Here 18 crystals of two elements are set out with their minimum optical phonon frequency, volume per atom and density. None of these figures is measured: each was computed with SevenNet-l3i5 in SevenNet 0.13.0.

```
crystal     structure  min. optical phonon at Γ (cm⁻¹)  volume per atom (Å³)  density (g/cm³)
HfRe2        P6_3/mmc                             57.2                  17.4            17.49
WGe2           I4/mmm                            121.8                  15.4            11.79
Ir2Si3          P-3m1                             57.1                  15.1            10.28
TaAl            P-3m1                             36.1                  17.4             9.94
Ni3Pd            Pmmn                             91.6                  12.1             9.71
Cu3Sn            Pmmn                             77.2                  14.4             8.91
Fe3Co5           Amm2                             91.1                  11.2             8.59
Co2B             Fddd                            -46.2                   8.7             8.16
RuSi          WC type                            268.1                  13.4             7.99
Mn3Si           Fm-3m                            206.3                  11.2             7.16
SnO2         P4_2/nmc                            -43.5                  11.9             7.01
Co2Si    antifluorite                            266.0                  12.1             6.70
Sn3N4           I-43d                             79.0                  15.7             6.23
TiSe        NiAs type                            152.0                  17.3             6.10
TiV              Cmmm                            108.7                  15.2             5.41
Sb3S4          P6_3/m                            -40.8                  26.1             4.48
Li2Se    antifluorite                            256.3                  18.6             2.77
Mg3S2             R32                            -64.1                  21.8             2.09
```

- In this table there is no clear relation between the volume per atom and the minimum optical phonon frequency.
- A near match in volume per atom between SnO2 and Co2Si (11.9 Å³ against 12.1 Å³) does not carry over to the minimum optical phonon frequency, which is -43.5 cm⁻¹ for SnO2 and 266.0 cm⁻¹ for Co2Si.
- At one end of the range of minimum optical phonon frequencies stands RuSi, with 268.1 cm⁻¹. At the other end is Mg3S2, with -64.1 cm⁻¹.

If any of the tabulated phonon frequencies is negative, we conclude that the structure is not stable in this form, since a negative value here represents an imaginary frequency.